The table below lists the density and Fermi velocity of 10 crystals that contain ruthenium, all calculated at the r2SCAN level with the unnamed plane-wave code.

\begin{tabular}{lrrr}
\hline
crystal & structure & density (g/cm³) & mean Fermi velocity (×10⁵ m/s) \\
\hline
AlRu & P3m1 & 7.5 & 3.8 \\
AlNiRu2 & F-43m & 9.2 & 1.6 \\
Nb2CuRu & Cmmm & 9.5 & 4.7 \\
NbRu & P4/mmm & 10.2 & 4.7 \\
NbRu & WC type & 10.3 & 4.1 \\
CuAgRu & P3m1 & 10.7 & 4.1 \\
TaRu2Sn & Heusler & 13.0 & 2.1 \\
TaRu & P4/mmm & 14.9 & 5.1 \\
RuW & Cmmm & 16.0 & 4.9 \\
Ta2PtRu & I4/mmm & 17.2 & 5.9 \\
\hline
\end{tabular}

The extremes of Fermi velocity are found in Ta2PtRu (5.9 ×10⁵ m/s) and AlNiRu2 (1.6 ×10⁵ m/s). In most cases, the crystal with the higher Fermi velocity of a given pair is also the one with the higher density. The tendency does not hold for Nb2CuRu and TaRu2Sn. Although the Fermi velocity of Nb2CuRu is higher (4.7 ×10⁵ m/s as against 2.1 ×10⁵ m/s), its density of 9.5 g/cm³ is lower than the 13.0 g/cm³ of TaRu2Sn. Another case of this kind concerns NbRu (P4/mmm) and CuAgRu. Although the Fermi velocity of NbRu (P4/mmm) is higher (4.7 ×10⁵ m/s, as opposed to 4.1 ×10⁵ m/s for CuAgRu), its density is lower, namely 10.2 g/cm³ against 10.7 g/cm³.